### Maximum gap near the Fermi level and maximum shift of a host atom of point defects in crystals that contain aluminium from calculation

For 10 point defects in crystals that contain aluminium, the following table gives the maximum gap near the Fermi level and maximum shift of a host atom. These values come from calculations with r2SCAN, carried out in VASP 6.6.1.

| crystal | crystal structure | defect | max. gap near the Fermi level (eV) | max. shift of a host atom (Å) |
|---|---|---|---|---|
| Al2Ga4As3P3 | Pm | Ga-on-Al antisite (site 2 of 2), cell of 24 atoms | 1.538 | 0.01 |
| AlGaAsP | P3m1 | P-on-As antisite, cell of 36 atoms | 1.548 | 0.07 |
| AlIn4As3P2 | R3m | Al-on-P antisite (next to 1 Al and 3 In), cell of 30 atoms | 0.273 | 0.15 |
| Al2In4SbAs5 | Cm | Sb-on-As antisite (site 4 of 5), cell of 36 atoms | 0.565 | 0.16 |
| AlGa4As5 | Cm | As-on-Ga antisite (site 4 of 4), cell of 30 atoms | 0.622 | 0.19 |
| AlBN2 | R3m | B-on-Al antisite, cell of 64 atoms | 3.654 | 0.19 |
| AlGaIn2Sb4 | P-4m2 | Al vacancy, cell of 31 atoms | 0.304 | 0.25 |
| Al3GaP4 | Cm | P vacancy (site 2 of 4), cell of 31 atoms | 1.079 | 0.26 |
| Al4Sb3As | I-42m | Sb vacancy (site 2 of 2), cell of 31 atoms | 0.264 | 0.37 |
| TaAlO4 | C2/m | Al vacancy, cell of 35 atoms | 3.147 | 0.44 |

The maximum shift of a host atom ranges from 0.01 Å for the Ga-on-Al antisite in Al2Ga4As3P3 up to 0.44 Å for the Al vacancy in TaAlO4, so these two crystals mark the smallest and the largest maximum shift of a host atom in the table. In this table, the maximum gap near the Fermi level and the maximum shift of a host atom show no clear relation to each other. A mean maximum shift of a host atom of 0.12 Å is found for the 4 crystals that contain phosphorus, against 0.27 Å for all the rest.